The following table contains the calculated formation energy, elastic constant C12 and volume per atom for 17 crystals of space group F-43m. All values were obtained with PET-OMat-S in UPET 0.3.1.

```
crystal,formation energy (eV/atom),C12 (GPa),volume per atom (Å³)
CoNi2Ru,0.223,208.02,11.86
FeCoPt2,0.028,229.41,14.14
CeZrNi4,-0.348,108.08,14.80
Li2InPt,-0.587,66.40,16.23
LiInCuAu,-0.294,76.07,15.94
Cu2AgSb,0.221,107.53,16.92
CaMgSc4Se8,-1.636,50.02,26.60
FeCoNiPb,0.342,130.54,14.26
HfTiFe4,-0.305,81.60,13.45
CoNi2Pd,0.156,201.22,12.20
Cu2AuSn,0.052,108.55,16.52
Li2ZnGe,-0.340,38.74,14.61
LiLu4GaS8,-1.734,41.06,23.04
GaCu2Ag,0.025,107.11,14.24
AlCoAgPt,-0.195,153.06,14.46
ScAlCdPt,-0.539,107.36,18.03
ZnNiAuPd,-0.205,153.77,14.36
```

In most cases, a higher formation energy was accompanied by a higher elastic constant C12. The trend was broken by Cu2AgSb and ZnNiAuPd: although the formation energy was higher for Cu2AgSb (0.221 eV/atom) than for ZnNiAuPd (-0.205 eV/atom), the elastic constant C12 of Cu2AgSb was lower, at 107.53 GPa against 153.77 GPa. A similar formation energy did not imply a similar elastic constant C12: CoNi2Ru (0.223 eV/atom) and Cu2AgSb (0.221 eV/atom) had values of elastic constant C12 of 208.02 GPa and 107.53 GPa, respectively.